The table lists 8 crystals of space group P-4m2 together with their mean nearest-neighbour distance and density. All values were calculated with PET-OMat-S in UPET 0.3.1.

| crystal | mean nearest-neighbour distance (Å) | density (g/cm³) |
|---|---|---|
| PbC3 | 1.8723 | 8.35 |
| ScAlGa2N4 | 1.9730 | 4.56 |
| InAlN2 | 1.9916 | 5.37 |
| B2AsP | 2.0108 | 4.12 |
| Al2Ga3InP6 | 2.4030 | 3.59 |
| FeCo3Ni3Pd | 2.4934 | 9.28 |
| Ni3Pt3As2 | 2.6183 | 13.51 |
| SiGeSn2 | 2.6519 | 4.84 |

For SiGeSn2 the mean nearest-neighbour distance is 2.6519 Å, the largest value in the table. For PbC3 it is 1.8723 Å, the smallest value. Now we compare the density with the mean nearest-neighbour distance. In this table, no clear relation between them can be seen.